Calculated values of effective electron mass and band gap follow for 7 crystals that contain tellurium. Method: r2SCAN+rVV10. Program: VASP. Geometries come from an earlier relaxation with rVV10.

| crystal | electron mass (mₑ) | band gap (eV) |
|---|---|---|
| GeBi2Te2S2 (R3m) | 0.22 | 0.960 |
| Ge6Sn2TeSe6S (Cm) | 0.30 | 0.946 |
| WTe2 (P6_3/mmc) | 0.47 | 0.906 |
| Ge4TeSe2S (Pm) | 0.35 | 0.827 |
| GeBiSbTe4 (R-3m) | 0.11 | 0.489 |
| ScGe2SbTe5 (P3m1) | 0.40 | 0.420 |
| GeBiSb3Te7 (P3m1) | 0.13 | 0.364 |

No clear pattern links the band gap to the effective electron mass among these crystals. The 3 crystals that contain bismuth have a mean effective electron mass of 0.15 mₑ. The others average 0.38 mₑ.